Calculations with r2SCAN+rVV10 in the unnamed code gave the band gap, volume per atom and density of 7 crystals of space group P-6m2. The table below shows the results. The mean atomic mass depends only on the formula. The calculations do not affect it.

| crystal | band gap (eV) | mean atomic mass (u) | volume per atom (Å³) | density (g/cm³) |
|---|---|---|---|---|
| ZnSnS2 | 0.764 | 62.1 | 27.238 | 3.783 |
| ZnSnSe2 | 0.523 | 85.5 | 30.387 | 4.673 |
| TaMoS4 | 0.000 | 67.5 | 18.835 | 5.953 |
| ZnSnTe2 | 0.998 | 109.8 | 37.356 | 4.882 |
| ZnSiN2 | 0.000 | 30.4 | 11.412 | 4.419 |
| ZnPbS2 | 0.743 | 84.2 | 27.689 | 5.048 |
| NbReS4 | 0.000 | 67.9 | 18.607 | 6.059 |

Crystals with a larger band gap mostly have a larger volume per atom as well. ZnSnS2 and ZnSnSe2 are an exception. ZnSnS2 has the larger band gap (0.764 eV against 0.523 eV). Yet its volume per atom is smaller, at 27.238 Å³ against 30.387 Å³. The band gap neither rises nor falls steadily along the series ZnSnS2 0.764 eV, ZnSnSe2 0.523 eV, ZnSnTe2 0.998 eV.